The table lists minimum direct gaps for 7 crystals that contain yttrium, calculated with HSEsol in the unnamed code. Relaxation of the structures was done earlier with r2SCAN. Only the mean atomic mass is not a calculated quantity, as it is set by the formula.

```
crystal     structure  minimum direct gap (eV)  mean atomic mass (u)
YAlN2            C2/m                    1.509                    36
YSc2InN4        I-4m2                    1.774                    44
YAlBN3           P3m1                    2.934                    28
La2Y2Al2O9       P3m1                    3.313                    44
La2Lu2Y2O9       P3m1                    5.246                    63
Y2TiSiO7           Cm                    6.240                    33
Y2ZrSiO7           Cm                    6.271                    37
```

- In this set, the minimum direct gap does not follow the mean atomic mass in any clear way.
- The largest minimum direct gap belongs to Y2ZrSiO7 (6.271 eV), the smallest to YAlN2 (1.509 eV).
- The 4 crystals that contain oxygen have a mean minimum direct gap of 5.268 eV, the others one of 2.072 eV.